For each of 12 films that contain silicon, the ionisation energy, minimum direct gap and surface energy relative to the bulk and H2 were calculated with PBEsol in GPAW and entered in the table below.

| crystal | crystal structure | film | ionisation energy (eV) | minimum direct gap (eV) | surface energy against bulk and H2 (J/m²) |
|---|---|---|---|---|---|
| Si2Sn(101) | I4_1/amd | 4.0 Å, H-capped | 4.7 | 1.29 | 0.2 |
| SiGe2(11-20) | P3m1 | 4.0 Å, H-capped | 4.9 | 2.06 | 0.3 |
| SiSn(10-10) | P-3m1 | 14.7 Å, H-capped | 4.4 | 0.59 | 0.3 |
| Si2Ge3Sn(100) | Pmn2_1 | 4.0 Å, H-capped | 5.0 | 1.96 | 0.3 |
| SiGe3(11-20) | R3m | 4.0 Å, H-capped | 4.9 | 2.05 | 0.3 |
| SiGe3Sn2(11-20) | P3m1 | 4.2 Å, H-capped | 4.9 | 1.92 | 0.3 |
| Si3Ge(010) | Cc | 6.7 Å, H-capped | 4.2 | 0.86 | 0.2 |
| Si3Ge2Sn(11-20) | P3m1 | 8.0 Å, H-capped | 4.6 | 1.05 | 0.2 |
| SiGeSn(100) | Imm2 | 8.2 Å, H-capped | 4.5 | 0.87 | 0.2 |
| SiGe(10-10) | wurtzite | 6.8 Å, H-capped | 4.5 | 0.99 | 0.2 |
| Si5Sn(010) | Imm2 | 17.8 Å, H-capped | 4.3 | 0.42 | 0.2 |
| SiC(110) | zinc blende | 6.2 Å, H-capped | 5.1 | 2.33 | 0.0 |

The largest minimum direct gap belongs to SiC(110) (2.33 eV) and the smallest to Si5Sn(010) (0.42 eV). Sorting the table by ionisation energy shows the minimum direct gap increasing for the most part. The tendency fails for Si2Ge3Sn(100) relative to SiGe2(11-20): the ionisation energy is higher for Si2Ge3Sn(100) (5.0 eV, as against 4.9 eV), whereas the minimum direct gap is smaller (1.96 eV, as against 2.06 eV).